The values in the following table are distance to the site's neighbours and change in volume per atom for 13 point defects in crystals that contain magnesium, all computed with SevenNet-0 in SevenNet 0.13.0.

```
crystal     crystal structure                                                                 defect  mean distance to neighbours (Å)  change in volume (%)
MgZn2O3                  Pmm2                                                               12.5% Ag                           2.2474                  2.49
YbMg2BiSb                P3m1                                                                16.7% K                           3.4740                  2.29
MgZn3O4                  P3m1                                              F-doped, cell of 32 atoms                           2.2007                  1.96
MgSe                      R3m                                              I-doped, cell of 24 atoms                           2.8721                  1.89
MgZn4O5                  Imm2                                                                 25% Fe                           2.0465                  1.37
KNaMg2F6               P4/mmm                                                                8.33% O                           2.0436                  1.15
MgCdS2                   P3m1                                             As-doped, cell of 36 atoms                           2.5869                  1.13
MgZrTiO5                 Amm2                                                                   5% N                           2.0676                  0.56
Mg2NbAlO6                  R3                                             Fe-doped, cell of 40 atoms                           2.1544                  0.29
MgCdTe2                   R3m  Au-doped, +0.75% biaxial strain in the (0001) plane, cell of 28 atoms                           2.7462                 -0.33
MgPbSeS                   R3m                                                                 25% Cl                           2.9891                 -0.37
MgPt5P                 P4/mmm                                              C-doped, cell of 28 atoms                           2.4527                 -0.76
SrCa2MgPb2             Pmn2_1                                                                 25% Ga                           3.1131                 -3.52
```

The change in volume per atom is largest for MgZn2O3 with 12.5% Ag, with 2.49 %, and smallest for SrCa2MgPb2 with 25% Ga, with -3.52 %. In this table I see no clear relation between distance to the site's neighbours and change in volume per atom.